Calculated surface energy and work function of films with (10-10) faces that contain cadmium

Below are 10 films with (10-10) faces that contain cadmium with their surface energy and work function. All values come from PBEsol calculations run in VASP 6.6.1.

```json
[
  {"crystal": "MgCdO2(10-10)", "crystal structure": "R-3m", "film": "4.5 Å", "surface energy (J/m²)": 1.6, "work function (eV)": 4.709},
  {"crystal": "CdAuSn2(10-10)", "crystal structure": "P-3m1", "film": "3.9 Å", "surface energy (J/m²)": 0.5, "work function (eV)": 4.381},
  {"crystal": "LiCdCu2(10-10)", "crystal structure": "P6_3/mmc", "film": "7.3 Å", "surface energy (J/m²)": 1.3, "work function (eV)": 4.309},
  {"crystal": "CdNiSn2(10-10)", "crystal structure": "P-3m1", "film": "14.6 Å", "surface energy (J/m²)": 0.9, "work function (eV)": 4.300},
  {"crystal": "Cd(10-10)", "crystal structure": "hcp", "film": "10.2 Å", "surface energy (J/m²)": 0.5, "work function (eV)": 4.259},
  {"crystal": "Al2CdPt(10-10)", "crystal structure": "P-3m1", "film": "14.2 Å", "surface energy (J/m²)": 1.0, "work function (eV)": 4.108},
  {"crystal": "LiCd(10-10)", "crystal structure": "R-3m", "film": "6.1 Å", "surface energy (J/m²)": 0.7, "work function (eV)": 3.599},
  {"crystal": "Mg10CdPb(10-10)", "crystal structure": "P-62m", "film": "14.3 Å", "surface energy (J/m²)": 0.8, "work function (eV)": 3.474},
  {"crystal": "La2CdPd4Pb(10-10)", "crystal structure": "P-3m1", "film": "12.1 Å", "surface energy (J/m²)": 1.3, "work function (eV)": 3.383},
  {"crystal": "CaCdPb(10-10)", "crystal structure": "P-62m", "film": "13.3 Å", "surface energy (J/m²)": 0.8, "work function (eV)": 3.260}
]
```

The work function and the surface energy show no clear relation in this table. Among the 3 crystals that contain lead, the work function averages 3.372 eV. The other crystals average 4.238 eV.